**Survey of crystals of four elements: elastic constant C11, density, mean nearest-neighbour distance and Young's modulus**

Below are 8 crystals of four elements with their elastic constant C11, density, mean nearest-neighbour distance and Young's modulus. Every value comes from a SevenNet-0 calculation in SevenNet.

| crystal | structure | C11 (GPa) | density (g/cm³) | mean nearest-neighbour distance (Å) | Young's modulus (GPa) |
|---|---|---|---|---|---|
| Cd2Co6CN | P4/mmm | 299.78 | 9.0 | 2.0446 | 176.5 |
| CoRuSiGe | P4mm | 246.90 | 8.7 | 2.4657 | 58.9 |
| NaLaSn2O6 | P4/mmm | 247.20 | 6.0 | 2.1971 | 173.2 |
| Y3AlIn2N6 | P3m1 | 171.81 | 5.1 | 2.1518 | 97.7 |
| Li3LaSeC | P3m1 | 118.21 | 4.3 | 2.3737 | 89.5 |
| Sr6SeCN2 | P4/mmm | 87.80 | 4.1 | 2.7317 | 65.3 |
| HfTaSiC | R3m | 259.50 | 11.2 | 2.3502 | 183.6 |
| TiRuPb2O6 | Fm-3m | 259.21 | 8.7 | 2.1493 | 110.9 |

The Young's modulus and the elastic constant C11 tend to rise together: a higher Young's modulus usually comes with a higher elastic constant C11. Compare Li3LaSeC with CoRuSiGe: a higher Young's modulus for Li3LaSeC (89.5 GPa against 58.9 GPa) comes with a lower elastic constant C11 (118.21 GPa against 246.90 GPa). The Young's modulus ranges from 58.9 GPa for CoRuSiGe to 183.6 GPa for HfTaSiC.